## Crystals of two elements: density of states near the Fermi level and maximum zone-centre phonon frequency without LO shift

This table collects density of states near the Fermi level and maximum zone-centre phonon frequency without LO shift for 13 crystals of two elements, each calculated with PBEsol in the unnamed plane-wave code.

<table>
<tr><th>crystal</th><th>DOS within 0.2 eV of the Fermi level (states/eV per atom)</th><th>max. phonon at Γ, no LO shift (cm⁻¹)</th></tr>
<tr><td>In5Sn (C2)</td><td>0.474</td><td>117</td></tr>
<tr><td>InHg (R-3m)</td><td>0.401</td><td>130</td></tr>
<tr><td>In4Ni (Ccce)</td><td>0.496</td><td>193</td></tr>
<tr><td>TaNb (CsCl type)</td><td>1.447</td><td>196</td></tr>
<tr><td>NbW2 (Fmmm)</td><td>0.443</td><td>225</td></tr>
<tr><td>Cu2Ag3 (P4/nmm)</td><td>0.281</td><td>236</td></tr>
<tr><td>WMo2 (CdI2 type)</td><td>0.554</td><td>241</td></tr>
<tr><td>Ge7Pb (P3m1)</td><td>0.146</td><td>267</td></tr>
<tr><td>IrSe2 (rutile)</td><td>1.093</td><td>285</td></tr>
<tr><td>Al3Au5 (Cmmm)</td><td>0.229</td><td>294</td></tr>
<tr><td>Ta3Al5 (P4/mmm)</td><td>0.438</td><td>325</td></tr>
<tr><td>Cr2Tl (I4/mmm)</td><td>0.925</td><td>334</td></tr>
<tr><td>V2F (Fmmm)</td><td>0.812</td><td>511</td></tr>
</table>

Of all entries, TaNb has the highest density of states near the Fermi level (1.447 states/eV per atom) and Ge7Pb the lowest (0.146 states/eV per atom). Sorting the table by maximum zone-centre phonon frequency without LO shift leaves the density of states near the Fermi level without any clear pattern. The maximum zone-centre phonon frequency without LO shift barely separates In4Ni (193 cm⁻¹) from TaNb (196 cm⁻¹), whereas the density of states near the Fermi level does: 0.496 states/eV per atom against 1.447 states/eV per atom.